For 11 crystals of space group Pm, the densities of states near the Fermi level given here were obtained from calculations with SCAN, performed in VASP. The atomic positions and cell shapes were taken from earlier relaxations carried out with PBE. The mean atomic mass requires no calculation of the crystal, since it is fixed by the chemical formula.

\begin{tabular}{lrr}
\hline
crystal & mean atomic mass (u) & DOS within 0.2 eV of the Fermi level (states/eV per atom) \\
\hline
TaNbTe5 & 130 & 0.687 \\
Nb2InCoS2 & 71 & 0.485 \\
Ti2WMoSi4 & 61 & 0.464 \\
Ta3NbP4 & 95 & 0.366 \\
V2NiPtSi4 & 58 & 0.344 \\
Nb2AlCoS2 & 56 & 0.341 \\
Ti2NiPtSi4 & 58 & 0.321 \\
NiPdPt2Si4 & 83 & 0.282 \\
PdPt2RuSi4 & 89 & 0.245 \\
AuB3As3 & 65 & 0.209 \\
Pt2Ir2Si3Ge & 116 & 0.141 \\
\hline
\end{tabular}

- The highest density of states near the Fermi level in the table belongs to TaNbTe5, with 0.687 states/eV per atom. The lowest density of states near the Fermi level is that of Pt2Ir2Si3Ge, with 0.141 states/eV per atom.
- No evident connection between the density of states near the Fermi level and the mean atomic mass can be discerned in these data.
- Taken as a group, the 4 crystals that contain niobium reach a mean density of states near the Fermi level of 0.470 states/eV per atom. The mean for the rest of the table is 0.287 states/eV per atom.